**Crystals that contain tin compared by densities**

For 11 crystals that contain tin, we calculated the densities with PBEsol in GPAW 26.7.0, and the results are listed in the table. The mean atomic mass in the table is not a calculated result. It follows directly from the chemical formula.

```
crystal       structure  mean atomic mass (u)  density (g/cm³)
SnPb5Se6           C2/m                135.71              8.1
Hf3SnO8           P-4m2                 65.18              9.8
GeSnPb5C5            Cm                107.28              9.1
Si2GeSn             R3m                 61.88              4.3
Tl2SnSe3            P-1                127.40              7.3
InAu4Sn              C2                170.23             14.6
Mg2CdSnSe4       P4/mmm                 74.45              5.5
SiSn3Se8           C2/m                 84.67              5.8
Sn2TeSe          P4/mmm                111.00              6.4
Si11Sn               Cm                 35.64              2.8
CdCu2SnTeSe3       Aem2                 90.34              5.9
```

As a rule, the crystals with a higher density also have a higher mean atomic mass, though the rule is not strict. Hf3SnO8 and Sn2TeSe run against this: Hf3SnO8 has the higher density (9.8 g/cm³ against 6.4 g/cm³), yet its mean atomic mass is lower (65.18 u against 111.00 u). The comparison of Sn2TeSe and Hf3SnO8 shows that mass alone does not set the density. Sn2TeSe has the heavier atoms, yet its volume per atom of 28.666 Å³ exceeds the 11.072 Å³ of Hf3SnO8 by enough to make Sn2TeSe the less dense crystal.